# Table of volume per atom, heat capacity at 300 K, Grüneisen parameter and shear modulus for crystals of the Cu3Au type

The table below lists the volume per atom, heat capacity at 300 K, Grüneisen parameter and shear modulus of 12 crystals of the Cu3Au type, calculated with PBEsol in VASP.

| crystal | volume per atom (Å³) | isobaric heat capacity at 300 K (J/(K·mol of atoms)) | Grüneisen parameter at 300 K | shear modulus (GPa) |
|---|---|---|---|---|
| Sr3Ca | 48.9 | 26 | 1.0 | 6.68 |
| NaPb3 | 28.5 | 26 | 1.9 | 13.37 |
| Au3Rh | 16.1 | 26 | 2.8 | 32.39 |
| Pt3Pb | 16.8 | 26 | 3.1 | 51.68 |
| Pd3Rh | 14.3 | 25 | 2.3 | 78.44 |
| PtRh3 | 13.9 | 25 | 2.3 | 155.46 |
| LiGa3 | 15.9 | 25 | 1.9 | 23.26 |
| Rh3Ir | 13.6 | 25 | 2.3 | 192.39 |
| MgPd3 | 14.9 | 25 | 2.0 | 48.21 |
| IrRu3 | 13.5 | 25 | 2.5 | 239.00 |
| NbZn3 | 14.6 | 24 | 1.6 | 81.30 |
| Ni3Ge | 11.0 | 24 | 2.2 | 98.51 |

As a rule, the shear modulus tends to be lower where the volume per atom is larger. Compare Pt3Pb and LiGa3: Pt3Pb has a larger volume per atom, 16.8 Å³ against 15.9 Å³, and still its shear modulus of 51.68 GPa is higher than the 23.26 GPa of LiGa3. At the top of the range in volume per atom sits Sr3Ca with 48.9 Å³, and at the bottom Ni3Ge with 11.0 Å³.